A table of mean nearest-neighbour distance and density of states near the Fermi level for films with (100) faces that contain silicon

Each of the 11 films with (100) faces that contain silicon in this table has its mean nearest-neighbour distance and density of states near the Fermi level from an LDA calculation run in GPAW.

```
crystal          crystal structure                     film  mean nearest-neighbour distance (Å)  DOS within 0.2 eV of the Fermi level (states/eV per atom)
SrSi(100)                        –   9 Å, Sr at the surface                                2.783                                                       0.67
SrCaSi2(100)                     –   9 Å, Ca at the surface                                2.746                                                       0.76
SrZrSi2(100)                     –   9 Å, Zr at the surface                                2.684                                                       1.25
TiTaSi2(100)                  Cmmm                   10.5 Å                                2.542                                                       0.64
PtW3Si3Ge2(100)                  –  12 Å, Pt at the surface                                2.496                                                       0.56
ZrTiSi3Ge(100)                  C2                    4.3 Å                                2.480                                                       0.53
HfTiSi3Ge(100)                  C2                    4.3 Å                                2.480                                                       0.58
ZrPt4Si2Ge(100)                  –   7 Å, Zr at the surface                                2.435                                                       0.38
LiZrSiP(100)                P4/nmm                    7.1 Å                                2.427                                                       0.43
Pt4Si2GePb(100)                  –   7 Å, Pb at the surface                                2.424                                                       0.39
Pt4Si2GeSn(100)                  –   7 Å, Sn at the surface                                2.415                                                       0.37
```

At the top stands SrZrSi2(100), whose density of states near the Fermi level of 1.25 states/eV per atom is the highest in the table. At the other end lies Pt4Si2GeSn(100), at 0.37 states/eV per atom. As a rule, though not without exceptions, the mean nearest-neighbour distance is larger where the density of states near the Fermi level is higher.

SrZrSi2(100) and SrSi(100) do not fit the pattern. The density of states near the Fermi level of SrZrSi2(100), 1.25 states/eV per atom, is higher than that of SrSi(100), 0.67 states/eV per atom, but its mean nearest-neighbour distance is smaller: 2.684 Å versus 2.783 Å. Averaged over the 3 crystals that contain strontium, the density of states near the Fermi level comes to 0.89 states/eV per atom. For the others it is 0.48 states/eV per atom.